The Fermi velocities below are computed values. We got them with TPSS in Quantum ESPRESSO 7.5, for 7 crystals that contain tantalum. We didn't relax the structures in this step. They'd been relaxed with PBE before. The mean atomic mass is just the formula, worked out. No calculation needed.

```json
[
  {"crystal": "TaNbP2 (P3m1)", "mean Fermi velocity (×10⁵ m/s)": 1.990, "mean atomic mass (u)": 84.0},
  {"crystal": "TiTaCo2 (Pmm2)", "mean Fermi velocity (×10⁵ m/s)": 2.623, "mean atomic mass (u)": 86.7},
  {"crystal": "TaAl (P4/mmm)", "mean Fermi velocity (×10⁵ m/s)": 5.912, "mean atomic mass (u)": 104.0},
  {"crystal": "TaCoIrRu (Pmmm)", "mean Fermi velocity (×10⁵ m/s)": 3.942, "mean atomic mass (u)": 133.3},
  {"crystal": "TaNbN2 (P3m1)", "mean Fermi velocity (×10⁵ m/s)": 3.318, "mean atomic mass (u)": 75.5},
  {"crystal": "TaAl (R-3m)", "mean Fermi velocity (×10⁵ m/s)": 4.711, "mean atomic mass (u)": 104.0},
  {"crystal": "Ta2OsMo (Heusler)", "mean Fermi velocity (×10⁵ m/s)": 5.205, "mean atomic mass (u)": 162.0}
]
```

Now compare the Fermi velocity with the mean atomic mass. A higher Fermi velocity mostly comes with a higher mean atomic mass. Here's an exception. The Fermi velocity of TaAl (P4/mmm), 5.912 ×10⁵ m/s, is higher than the 3.942 ×10⁵ m/s of TaCoIrRu. Even so, the mean atomic mass of TaAl (P4/mmm) is lower: 104.0 u, where TaCoIrRu has 133.3 u. The Fermi velocity runs from 1.990 ×10⁵ m/s for TaNbP2 up to 5.912 ×10⁵ m/s for TaAl (P4/mmm).